The table gives band gap, volume per atom and density of states near the Fermi level for 10 crystals that contain sulfur, calculated with PBE in Quantum ESPRESSO 7.5.

```
crystal            band gap (eV)  volume per atom (Å³)  DOS within 0.2 eV of the Fermi level (states/eV per atom)
HfWS5 (I4mm)               0.000                 35.04                                                        0.5
CdCuS2 (R3m)               0.000                 21.55                                                        0.6
MgCu3Se2S2 (P3m1)          0.000                 20.54                                                        0.8
CaCuSO (Cmcm)              0.000                 15.53                                                        0.6
ZnSn3S4 (R-3m)             0.000                 22.77                                                        0.0
ZrSiS4 (Cmmm)              0.000                 20.24                                                        0.1
Hg2TeS (R-3m)              0.000                 25.28                                                        0.6
CaCuS2 (P4/mmm)            0.000                 20.11                                                        0.3
Zn4Sb2S (P4/mmm)           0.000                 23.50                                                        0.4
MnS2 (Pnnm)                0.000                 14.21                                                        0.3
```

Volume per atom ranges from 14.21 Å³ for MnS2 to 35.04 Å³ for HfWS5. Density of states near the Fermi level and volume per atom show no clear relation in this table.